The table below lists the mean nearest-neighbour distance, formation energy and band gap of 13 crystals that contain silver, all calculated with HSE06 in the unnamed plane-wave code.

```
crystal        structure  mean nearest-neighbour distance (Å)  formation energy (eV/atom)  band gap (eV)
Ag3Te2C3SN3           Cm                                1.624                      0.2948            3.0
CdAg2SiS4          I-42m                                2.298                     -0.5689            2.1
Al2Ag2Se3S            C2                                2.393                     -0.8005            2.5
MgAg2SiSe4         I-42m                                2.421                     -0.6250            1.8
AlGa2Ag3S6          P31m                                2.423                     -0.5973            2.1
Ga2CuAgTe2SeS         P1                                2.445                     -0.4908            1.3
AlCd2AgSe4         I-42m                                2.500                     -0.7691            1.8
Al8NiAg7           Pm-3m                                2.682                     -0.0190            0.0
CdAg2GeTe4         I-42m                                2.690                     -0.2680            0.6
InAgSeS              R3m                                2.725                     -0.4463            0.6
Cu2AgSn             Amm2                                2.741                      0.0152            0.0
AgPt             WC type                                2.773                     -0.0721            0.0
Al7Ag               Cmmm                                2.823                      0.0171            0.0
```

Crystals with a larger mean nearest-neighbour distance tend to have a smaller band gap, although the relation is not strict. The comparison of InAgSeS with Al8NiAg7 runs against this pattern. Although InAgSeS has a larger mean nearest-neighbour distance (2.725 Å versus 2.682 Å), its band gap of 0.6 eV is larger than that of Al8NiAg7 (0.0 eV). The mean nearest-neighbour distance ranges from 1.624 Å for Ag3Te2C3SN3 to 2.823 Å for Al7Ag.